### Crystals that contain molybdenum: density, formation energy, volume per atom and Fermi velocity

The table lists the density, formation energy, volume per atom and Fermi velocity of 7 crystals that contain molybdenum, calculated with PBE in VASP.

| crystal | density (g/cm³) | formation energy (eV/atom) | volume per atom (Å³) | mean Fermi velocity (×10⁵ m/s) |
|---|---|---|---|---|
| TiMoC (P3m1) | 6.8 | -0.497 | 12.7 | 1.983 |
| Ti2PtMo (Heusler) | 10.4 | -0.641 | 15.5 | 3.439 |
| AlCoMo2 (F-43m) | 8.2 | -0.041 | 14.1 | 2.060 |
| IrMo2 (fluorite) | 11.7 | 0.539 | 18.2 | 3.647 |
| TiMoN2 (R3m) | 5.8 | -0.780 | 12.2 | 3.169 |
| CoMo2 (fluorite) | 8.8 | 0.633 | 15.7 | 3.172 |
| Mo2SbP (P-6m2) | 8.4 | -0.185 | 17.0 | 4.537 |

Where the volume per atom is larger, the density is mostly higher too. Mo2SbP and Ti2PtMo do not fit. The volume per atom is larger for Mo2SbP (17.0 Å³ against 15.5 Å³), while the density of Mo2SbP is lower (8.4 g/cm³ against 10.4 g/cm³). Density equals mean atomic mass over volume per atom. In units of u and Å³ this ratio must be multiplied by 1.6605 to give g/cm³. Of all entries, IrMo2 has the largest volume per atom, at 18.2 Å³, and TiMoN2 the smallest, at 12.2 Å³.